### Table of density, elastic constant C44, lattice parameter a and Debye temperature for crystals with the antifluorite structure

We calculated the density, elastic constant C44, lattice parameter a and Debye temperature of 8 crystals with the antifluorite structure with SevenNet-0 in SevenNet 0.13.0. The results are collected in the table.

| crystal | density (g/cm³) | C44 (GPa) | a (Å) | elastic Debye temperature (K) |
|---|---|---|---|---|
| Al2Cu | 4.1 | 31.4 | 5.768 | 368.26 |
| Be2Ge | 3.7 | 22.1 | 5.443 | 316.01 |
| Al2Au | 7.5 | 21.4 | 6.064 | 198.26 |
| Mg2Ge | 3.0 | 19.2 | 6.418 | 305.36 |
| Mg2Pb | 5.1 | 15.9 | 6.925 | 179.66 |
| Ga2Au | 9.3 | 14.7 | 6.211 | 125.25 |
| In2Cd | 6.7 | 8.1 | 6.988 | 98.93 |
| In2Au | 9.5 | 7.9 | 6.690 | 110.09 |

- Of the crystals listed, In2Au has the highest density (9.5 g/cm³) and Mg2Ge the lowest (3.0 g/cm³).
- As a tendency, the density is lower for the crystals with a higher Debye temperature.
- The tendency fails for Al2Cu and Mg2Ge. Although Al2Cu has the higher Debye temperature, 368.26 K against 305.36 K, its density of 4.1 g/cm³ is higher than the 3.0 g/cm³ of Mg2Ge.
- The comparison of Ga2Au with In2Cd likewise departs from the trend: with a higher Debye temperature of 125.25 K against 98.93 K, Ga2Au still has a higher density, 9.3 g/cm³ compared with 6.7 g/cm³.
- Along Al2Au 7.5 g/cm³, Ga2Au 9.3 g/cm³, In2Au 9.5 g/cm³, where a single element moves down its group, the density grows at each step.
- The mean density is 8.8 g/cm³ for the 3 crystals that contain gold and 4.5 g/cm³ for all others.